The table below lists the formation energy, net spin moment per atom and density of 9 crystals of two elements, calculated with r2SCAN+rVV10 in the unnamed plane-wave code. Mean atomic masses were derived from the formulas, not obtained from the calculations.

| crystal | structure | formation energy (eV/atom) | net moment per atom (μB) | mean atomic mass (u) | density (g/cm³) |
|---|---|---|---|---|---|
| MnB | I4_1/amd | -0.51 | 1.1 | 33 | 6.5 |
| Mn2N | P-31m | -0.44 | 1.7 | 41 | 6.9 |
| Fe2Ni | antifluorite | 0.43 | 2.3 | 57 | 7.0 |
| Fe7Cu | Fm-3m | 0.11 | 2.4 | 57 | 8.0 |
| CoCu | CsCl type | 0.31 | 0.9 | 61 | 9.2 |
| Cr3Rh5 | Amm2 | -0.05 | 0.9 | 84 | 10.3 |
| MoSe2 | Pa-3 | -0.36 | 0.7 | 85 | 6.8 |
| CoPd8 | I4/mmm | -0.03 | 0.6 | 101 | 11.6 |
| VTe2 | P6_3/mmc | -0.41 | 0.3 | 102 | 6.5 |

Of all entries, Fe7Cu has the largest net spin moment per atom at 2.4 μB, while VTe2 has the smallest at 0.3 μB. Mean atomic mass and net spin moment per atom tend to move in opposite directions here, with some exceptions. Compare Fe7Cu with MnB. The mean atomic mass of Fe7Cu is higher (57 u against 33 u), yet its net spin moment per atom (2.4 μB) is larger than that of MnB (1.1 μB).